This section turns to 15 point defects in crystals that contain magnesium, whose maximum shift of a host atom and gap between filled and empty levels were computed with PBEsol as implemented in Quantum ESPRESSO 7.5 and are listed in the table that follows.

| crystal | crystal structure | defect | max. shift of a host atom (Å) | gap between filled and empty levels (eV) |
|---|---|---|---|---|
| CaMgO2 | R-3m | O interstitial, cell of 29 atoms | 0.822 | 4.2 |
| MgZnCdO3 | P2_1/m | O interstitial, cell of 25 atoms | 0.682 | 1.1 |
| MgTiAlInN4 | P3m1 | N vacancy (next to 1 Al, 1 In and 3 Mg), cell of 31 atoms | 0.556 | 0.0 |
| CaMgO4 | P2_1/c | Ca vacancy, cell of 23 atoms | 0.426 | 0.0 |
| Mg3Zn5Te8 | Pmm2 | Zn vacancy (site 1 of 3), cell of 31 atoms | 0.301 | 0.0 |
| MgZn2Cd3O6 | P3m1 | Zn-on-Cd antisite (site 3 of 3), cell of 48 atoms | 0.277 | 0.1 |
| MgZn2O3 | Immm | O vacancy (site 2 of 2), cell of 29 atoms | 0.264 | 1.9 |
| Mg2SiGeN4 | P2_1 | Mg vacancy (site 2 of 2), cell of 31 atoms | 0.229 | 0.0 |
| MgZn4O5 | R-3m | O vacancy (site 1 of 3), cell of 39 atoms | 0.126 | 0.3 |
| MgO | rock salt | H interstitial, cell of 33 atoms | 0.110 | 0.9 |
| Mg2Pd3O8 | P6_3mc | O vacancy (next to 3 Pd), cell of 25 atoms | 0.059 | 0.0 |
| LiMgBi | half-Heusler | Li-on-Mg antisite, cell of 24 atoms | 0.048 | 0.0 |
| MgZnCd3Te5 | Cm | Mg-on-Cd antisite (site 2 of 3), cell of 30 atoms | 0.032 | 1.1 |
| Mg3ZnO4 | R-3m | Zn-on-Mg antisite (site 2 of 2), cell of 32 atoms | 0.024 | 3.1 |
| MgZnO2 | R-3m | Mg-on-Zn antisite, cell of 28 atoms | 0.023 | 2.7 |

Within this set, the O interstitial in CaMgO2 has the largest maximum shift of a host atom, at 0.822 Å, whereas the Mg-on-Zn antisite in MgZnO2 has the smallest maximum shift of a host atom, at 0.023 Å. The maximum shift of a host atom offers little guidance as to the gap between filled and empty levels here, since the two show no clear connection across the table.